This report covers 13 films with (001) faces that contain nitrogen. Their surface energy and mean nearest-neighbour distance were obtained from PET-MAD-S 1.6 calculations carried out with UPET.

```
crystal         crystal structure    film  surface energy (J/m²)  mean nearest-neighbour distance (Å)
Ti2NbN3(001)               I4/mmm   6.4 Å                  1.385                                 2.10
Ti4VN5(001)                  Immm  22.2 Å                  2.960                                 2.07
LuN(001)                rock salt   7.1 Å                  1.539                                 2.31
ScAlN2(001)              I4_1/amd   8.4 Å                  1.701                                 2.04
Hf2TiN3(001)                 Immm  18.9 Å                  2.994                                 2.17
Si2GeN4(001)               P2_1/m  13.6 Å                  2.454                                 1.72
HfTi2V2N5(001)               Immm  22.4 Å                  3.004                                 2.07
Li4NF(001)                 I4_1/a   7.4 Å                  0.745                                 1.90
InN(001)                rock salt   7.0 Å                  0.943                                 2.31
Zr2TaC2N(001)              I4/mmm   6.8 Å                  1.878                                 2.18
CsReN2F2(001)                C2/c  12.2 Å                  0.112                                 1.99
Sc2AlN3(001)                 Immm   4.6 Å                  3.331                                 2.08
Ti2N(001)                  rutile   4.5 Å                  2.995                                 1.95
```

For this set of crystals there is no obvious connection between the surface energy and the mean nearest-neighbour distance.